The values below are calculated with optB88-vdW in CP2K and cover the lattice parameter a and formation energy of 6 crystals of space group R3m that contain carbon.

```
crystal    a (Å)  formation energy (eV/atom)
GeSn6C7     3.21                      1.0972
TaSiC2      3.21                     -0.0223
Ti2NbMoC4   3.10                     -0.6756
Zn2Si2C3    3.27                      0.4673
Si6GeSnC6   3.24                      0.1696
HfTi3CN3    3.08                     -1.7982
```

- Zn2Si2C3 has the largest lattice parameter a in the table (3.27 Å), and HfTi3CN3 has the smallest lattice parameter a (3.08 Å).
- In most cases, the crystal with the larger lattice parameter a also has the higher formation energy.
- Compared with GeSn6C7, Si6GeSnC6 has a larger lattice parameter a (3.24 Å against 3.21 Å) but a lower formation energy (0.1696 eV/atom against 1.0972 eV/atom), contrary to the trend.